Layer spacing and band gap across a set of sheets that contain indium

The table lists the layer spacing and band gap of 13 sheets that contain indium, all calculated with PBE+D3(BJ) in the unnamed code.

```
crystal,form,layer spacing (Å),band gap (eV)
ZnIn2S4,2 layers,12.33,0.00
In2Te3,"parallel, Te over a deeper Te",9.40,0.00
GaInSe3,2 layers,9.55,0.00
In2TeSe,3 layers,8.48,0.51
InBiSe3,3 layers,9.34,0.56
In3TeSeS,3 layers,8.52,0.74
In2Se3,2 layers,7.03,0.86
In6Te2Se3S,2 layers,8.48,1.00
GaIn3Se4,2 layers,8.25,1.03
Ga3In3TeSe5,2 layers,8.22,1.11
GaIn2Se3,2 layers,8.21,1.16
GaInS2,2 layers,7.89,1.42
InS,3 layers,4.23,1.79
```

The largest layer spacing in the table belongs to ZnIn2S4 (12.33 Å), the smallest to InS (4.23 Å). Crystals with a larger layer spacing mostly have a smaller band gap. An exception is Ga3In3TeSe5 against In2Se3: Ga3In3TeSe5 has the larger layer spacing of the two (8.22 Å against 7.03 Å), yet its band gap of 1.11 eV is larger than that of In2Se3 (0.86 eV).